### Change in volume per atom and distance to the site's neighbours of point defects in crystals that contain germanium

Here are 13 point defects in crystals that contain germanium, each with its change in volume per atom and distance to the site's neighbours as calculated with SevenNet-0 in SevenNet.

| crystal | crystal structure | defect | change in volume (%) | mean distance to neighbours (Å) |
|---|---|---|---|---|
| Si5Ge | I-4m2 | As-doped, cell of 30 atoms | 0.4 | 2.4659 |
| Cu3Ge | P6_3/mmc | Li-doped, cell of 24 atoms | 0.2 | 2.6280 |
| FeCo3Ni3Ge | P4mm | Al-doped, cell of 32 atoms | 0.2 | 2.5220 |
| Hf3GeO8 | P-43m | Y-doped, cell of 24 atoms | 4.1 | 2.3638 |
| Ge | P6_3/mmc | Sb-doped, cell of 32 atoms | 1.7 | 2.6538 |
| Ge7Sn | I-42m | As-doped, cell of 32 atoms | -1.1 | 2.5472 |
| SiGe5N8 | Pm | Ga-doped, cell of 28 atoms | 1.1 | 1.9096 |
| SiGe3O8 | C2/m | Al-doped, cell of 36 atoms | 0.1 | 1.9165 |
| Ti3Co3SiGe2 | P-62m | 11.1% Ru | 1.1 | 2.6832 |
| SiGe5Sn2 | P3m1 | 5% P | -0.6 | 2.5417 |
| Hf4Co7Ge6 | Im-3m | Zn-doped, cell of 34 atoms | 1.2 | 2.5470 |
| Hf2Ge | I4/mcm | Sc-doped, cell of 24 atoms | 0.3 | 3.2326 |
| SiGeN2O | Cm | Ga-doped, cell of 30 atoms | 3.3 | 1.8848 |

The largest change in volume per atom belongs to Y-doped Hf3GeO8 (4.1 %), the smallest change in volume per atom to As-doped Ge7Sn (-1.1 %). Sorting by distance to the site's neighbours leaves the change in volume per atom scattered without a visible pattern. Al-doped SiGe3O8 and Ga-doped SiGeN2O are almost level in distance to the site's neighbours, at 1.9165 Å and 1.8848 Å. In change in volume per atom they are well apart, at 0.1 % and 3.3 %. The mean change in volume per atom is 2.5 % among the 3 crystals that contain oxygen and 0.5 % among the others.